The table below gives the Poisson's ratio, longitudinal speed of sound, bulk modulus and Debye temperature of 18 crystals that contain titanium, calculated with PET-OMat-S in UPET.

```
crystal,structure,Poisson's ratio,longitudinal speed of sound (km/s),bulk modulus (GPa),elastic Debye temperature (K)
TiTaSi4,P2/c,0.21,6.936,159.1,570
TiTa2Si2,P4/mbm,0.24,5.876,187.0,453
TiMnCo4Sn2,P4/nmm,0.28,5.562,159.1,425
Ti3NbSi4,Pmm2,0.29,6.971,140.9,503
Ti4NiPt3Si4,P-43m,0.30,5.713,159.6,402
TiAlIr,P3m1,0.30,4.874,142.0,348
Y2TiMnO6,P2_1/m,0.31,6.921,156.4,531
ZrTiPdSi3,Amm2,0.31,5.884,124.6,408
Ti4CoNiCu2,P2_1/m,0.31,5.732,136.9,413
Ti2VMoSi4,Pmm2,0.32,6.898,154.7,489
Ti2TaRu3,P4/mmm,0.32,5.630,218.4,391
Ti3Al3Ru2,Pmm2,0.34,6.034,143.4,406
HfTiRu3,P4mm,0.34,4.865,178.8,320
TiCrMoN3,P3m1,0.34,7.337,253.4,569
Ti3TaC2,P6_3/mmc,0.35,5.774,170.2,396
Ti2AlMo,Heusler,0.36,6.081,147.4,381
TiMo3,P4/mmm,0.39,5.576,209.7,317
TiCoRuMo,Pmmm,0.40,5.331,199.5,303
```

As a rule, the longitudinal speed of sound is higher where the Debye temperature is higher, though the trend is not strict. Compare TiMnCo4Sn2 with Ti2AlMo: the Debye temperature is 425 K for TiMnCo4Sn2 and 381 K for Ti2AlMo, so TiMnCo4Sn2 has the higher Debye temperature. Its longitudinal speed of sound, however, is lower, 5.562 km/s against 6.081 km/s.